**Calculated surface energy and band gap of films that contain cadmium**

Calculated values of surface energy and band gap are given below for 14 films that contain cadmium. All were obtained with r2SCAN using the unnamed plane-wave code.

```json
[
  {"crystal": "CsCd4As3(11-20)", "crystal structure": "R-3m", "film": "4.5 Å", "surface energy (J/m²)": 0.36, "band gap (eV)": 1.41},
  {"crystal": "ThCd3(0001)", "crystal structure": "P6_3/mmc", "film": "9.8 Å", "surface energy (J/m²)": 0.99, "band gap (eV)": 0.00},
  {"crystal": "Cd3SeS2(11-20)", "crystal structure": "P-3m1", "film": "3.9 Å", "surface energy (J/m²)": 0.49, "band gap (eV)": 1.37},
  {"crystal": "CdSiN2(010)", "crystal structure": "Pna2_1", "film": "13.3 Å", "surface energy (J/m²)": 1.92, "band gap (eV)": 1.81},
  {"crystal": "Zn2Cd3Te3S2(11-20)", "crystal structure": "R3m", "film": "6.4 Å", "surface energy (J/m²)": 0.25, "band gap (eV)": 2.06},
  {"crystal": "CdHg2Se2S(100)", "crystal structure": "Cmc2_1", "film": "19.2 Å", "surface energy (J/m²)": 0.17, "band gap (eV)": 0.76},
  {"crystal": "MgCdSe2(11-20)", "crystal structure": "R3m", "film": "8.6 Å", "surface energy (J/m²)": 0.44, "band gap (eV)": 2.48},
  {"crystal": "CdCN2(11-20)", "crystal structure": "R-3m", "film": "5.3 Å", "surface energy (J/m²)": 0.59, "band gap (eV)": 2.52},
  {"crystal": "MgCd2O3(11-20)", "crystal structure": "P3m1", "film": "5.2 Å", "surface energy (J/m²)": 1.01, "band gap (eV)": 1.56},
  {"crystal": "HgCdSe2(100)", "crystal structure": "Pmn2_1", "film": "11.0 Å", "surface energy (J/m²)": 0.23, "band gap (eV)": 1.26},
  {"crystal": "Mg2CdSeS2(100)", "crystal structure": "Cmc2_1", "film": "12.3 Å", "surface energy (J/m²)": 0.61, "band gap (eV)": 3.13},
  {"crystal": "NbCd3(111)", "crystal structure": "Cu3Au type", "film": "9.8 Å", "surface energy (J/m²)": 1.41, "band gap (eV)": 0.00},
  {"crystal": "CdS(11-20)", "crystal structure": "wurtzite", "film": "4.2 Å", "surface energy (J/m²)": 0.38, "band gap (eV)": 2.75},
  {"crystal": "Cd5HgO6(010)", "crystal structure": "C2/m", "film": "15.0 Å", "surface energy (J/m²)": 1.51, "band gap (eV)": 0.00}
]
```

The values in the table give no indication of a clear link between the band gap and the surface energy. The mean surface energy amounts to 0.38 J/m² among the 5 crystals that contain sulfur and to 0.94 J/m² among the rest.